### Films with (010) faces that contain carbon: calculated mean nearest-neighbour distance, work function and surface energy

We consider 10 films with (010) faces that contain carbon. Their mean nearest-neighbour distance, work function and surface energy were calculated at the PBEsol level with VASP and are listed in the table.

```
crystal        crystal structure   film  mean nearest-neighbour distance (Å)  work function (eV)  surface energy (J/m²)
LiB2C4(010)                 Amm2  3.9 Å                                 1.51               5.243                   3.75
ZrTiC2(010)                 Pmmn  9.6 Å                                 2.00               3.847                   2.52
Zr4CN(010)                  Cmmm  3.8 Å                                 2.22               3.488                   2.11
Hf3Ti2C5(010)               Immm  9.0 Å                                 2.19               4.243                   1.88
Hf2CN(010)                  Pmmn  9.1 Å                                 2.19               2.904                   1.81
Ta3Nb2C5(010)               Immm  8.9 Å                                 2.13               3.658                   1.75
Ta2VC3(010)                 Immm  8.7 Å                                 2.08               3.830                   1.64
ZrNb2CN2(010)               Immm  6.7 Å                                 2.16               2.974                   1.53
Mg3NiC4(010)                Immm  6.5 Å                                 1.76               4.084                   1.37
IrCS4(010)                P2_1/c  8.5 Å                                 1.87               4.992                   0.64
```

Of all entries, Zr4CN(010) shows the largest mean nearest-neighbour distance and LiB2C4(010) the smallest, at 2.22 Å and 1.51 Å respectively. In general, the mean nearest-neighbour distance is smaller where the work function is larger, with some exceptions. Compared with Ta2VC3(010), Hf3Ti2C5(010) has a larger work function (4.243 eV versus 3.830 eV) but a mean nearest-neighbour distance that is larger (2.19 Å versus 2.08 Å), contrary to the general tendency.